**Outward shift of the neighbours and maximum shift of a host atom of oxygen vacancies**

This table holds calculated outward shift of the neighbours and maximum shift of a host atom for 7 oxygen vacancies. The method is CHGNet 0.3.0, the program the chgnet package.

```
crystal    crystal structure                                                                              defect  mean outward shift of neighbours (Å)  max. shift of a host atom (Å)
WMoO6                   P4mm  O vacancy (next to 1 W), −1.5% biaxial strain in the (001) plane, cell of 31 atoms                                  0.52                          0.519
Mg2Zn3O5                 R3m                                           O vacancy (site 5 of 5), cell of 29 atoms                                  0.28                          0.290
Sr2ZnMoO6               I4/m                                           O vacancy (6-fold site), cell of 29 atoms                                  0.15                          0.198
Fe3PO7                   R3m                                           O vacancy (3-fold site), cell of 32 atoms                                  0.14                          0.630
HfVO4                   Cmmm                                  O vacancy (next to 2 Hf and 1 V), cell of 23 atoms                                  0.13                          0.186
SnO2                  rutile                                                         O vacancy, cell of 23 atoms                                  0.09                          0.115
Si2GeSnO8               Cmmm                            O vacancy (next to 1 O, 2 Si and 1 Sn), cell of 23 atoms                                 -0.23                          0.836
```

The largest outward shift of the neighbours in the table belongs to the O vacancy in WMoO6, 0.52 Å, the smallest to the O vacancy in Si2GeSnO8, -0.23 Å. Sorting by outward shift of the neighbours leaves the maximum shift of a host atom without any clear pattern.